LDA calculations in SIESTA supply the density of states near the Fermi level and mean nearest-neighbour distance for the 6 crystals of space group P-6m2 that contain iridium of this table. Mean atomic masses come from the chemical formulas, not from the calculations.

```
crystal   DOS within 0.2 eV of the Fermi level (states/eV per atom)  mean nearest-neighbour distance (Å)  mean atomic mass (u)
PtIr3                                                           1.3                                2.687                192.94
NiIr3                                                           1.3                                2.573                158.84
Ir3Ru3W2                                                        0.5                                2.673                155.94
IrRu5                                                           0.8                                2.616                116.26
Cu6PtIr3                                                        0.9                                2.532                115.30
Cu6RhIr                                                         0.8                                2.528                 84.55
```

The largest mean nearest-neighbour distance is found for PtIr3 and the smallest for Cu6RhIr, with 2.687 Å and 2.528 Å. Crystals with a higher mean atomic mass tend to have a larger mean nearest-neighbour distance, though not in every case. NiIr3 runs against this: its mean atomic mass is higher than that of Ir3Ru3W2 (158.84 u against 155.94 u), yet its mean nearest-neighbour distance is smaller (2.573 Å against 2.673 Å).